## Crystals that contain sulfur: electronic permittivity, band gap, Debye temperature and bulk modulus

The table below covers 12 crystals that contain sulfur and gives the electronic permittivity, band gap, Debye temperature and bulk modulus of each. PBE calculations in VASP 6.6.1 supply every value.

| crystal | electronic relative permittivity | band gap (eV) | elastic Debye temperature (K) | bulk modulus (GPa) |
|---|---|---|---|---|
| WSO6 (R-3) | 6.96 | 1.909 | 706.2 | 125 |
| Ca4S3O (Pm-3m) | 4.87 | 2.239 | 483.4 | 63 |
| Na8SO3 (Pm-3m) | 3.44 | 1.744 | 414.5 | 39 |
| MgS (wurtzite) | 4.01 | 3.385 | 364.8 | 56 |
| Al2CuAgS4 (I-4) | 6.26 | 1.594 | 335.7 | 72 |
| NbCu3S4 (P-43m) | 6.27 | 1.669 | 295.9 | 39 |
| CdS (rock salt) | 9.14 | 0.246 | 292.6 | 72 |
| BaMgS2 (R-3m) | 5.59 | 1.962 | 282.6 | 53 |
| Mg3Se2S (P3m1) | 4.45 | 2.590 | 280.1 | 48 |
| Cs2Al2S3O (R-3m) | 3.71 | 2.324 | 268.3 | 44 |
| Ba2SeS3 (P1) | 5.68 | 1.163 | 192.8 | 34 |
| Cs2Na2TeS (P2_1/m) | 4.13 | 2.047 | 152.0 | 16 |

The table's highest Debye temperature belongs to WSO6 (706.2 K), its lowest to Cs2Na2TeS (152.0 K). The data show a tendency for the bulk modulus to follow the Debye temperature, so crystals with a higher Debye temperature mostly show a higher bulk modulus. The tendency does not hold for Na8SO3 and CdS. Although Na8SO3 has a higher Debye temperature (414.5 K, against 292.6 K for CdS), its bulk modulus of 39 GPa is lower than the 72 GPa of CdS. The mean Debye temperature is 468.1 K among the 4 crystals that contain oxygen and 274.6 K among the others.